Films with (11-20) faces: density of states near the Fermi level and work function

The table lists the density of states near the Fermi level and work function of 9 films with (11-20) faces. All values were calculated with r2SCAN in VASP 6.6.1. Structures: relaxed first with LDA, a separate method.

```
crystal	crystal structure	film	DOS within 0.2 eV of the Fermi level (states/eV per atom)	work function (eV)
Ag2F(11-20)	CdI2 type	7.2 Å	0.130	4.15
Al6NiRu(11-20)	P-6m2	10.4 Å	0.267	4.58
CoPdO2(11-20)	R-3m	8.4 Å	0.326	4.59
CrCuSe2(11-20)	R3m	5.5 Å	0.353	5.11
LuAuGe(11-20)	P6_3mc	4.3 Å	0.354	4.21
TaN(11-20)	–	7 Å, Ta at the surface	0.486	4.59
TaNbN2(11-20)	P-6m2	8.8 Å	0.492	4.38
HfNbN2(11-20)	P-3m1	6.0 Å	0.565	4.07
NiSnSb2(11-20)	R3m	6.3 Å	0.692	4.54
```

The density of states near the Fermi level is highest for NiSnSb2(11-20), 0.692 states/eV per atom, and lowest for Ag2F(11-20), 0.130 states/eV per atom. The work function does not predict the density of states near the Fermi level here. No clear tendency is visible.